The lattice parameter a, density of states near the Fermi level and elastic constant C12 given here for 7 crystals of the CsCl type that contain palladium were obtained by calculation, using r2SCAN as implemented in the unnamed code. Unlike the other columns, the mean atomic mass was not calculated but taken from the formula of each crystal.

| crystal | a (Å) | DOS within 0.2 eV of the Fermi level (states/eV per atom) | C12 (GPa) | mean atomic mass (u) |
|---|---|---|---|---|
| AuPd | 3.193 | 0.59 | 160.2 | 151.69 |
| InPd | 3.267 | 0.31 | 121.2 | 110.62 |
| CdPd | 3.237 | 0.38 | 127.9 | 109.41 |
| GaPd | 3.078 | 0.32 | 143.4 | 88.07 |
| MnPd | 3.110 | 0.47 | 155.0 | 80.68 |
| AlPd | 3.052 | 0.30 | 150.3 | 66.70 |
| BePd | 2.813 | 0.39 | 153.8 | 57.72 |

The elastic constant C12 ranges from 121.2 GPa for InPd to 160.2 GPa for AuPd. In most cases, a crystal whose density of states near the Fermi level is higher also has an elastic constant C12 that is higher, although there are exceptions. CdPd and AlPd go against this tendency. The density of states near the Fermi level of CdPd (0.38 states/eV per atom) is higher than that of AlPd (0.30 states/eV per atom), yet its elastic constant C12 (127.9 GPa) is lower than the elastic constant C12 of AlPd (150.3 GPa). Consider AlPd 150.3 GPa, GaPd 143.4 GPa, InPd 121.2 GPa. Here a single element moves down its group, and the elastic constant C12 goes down with every step.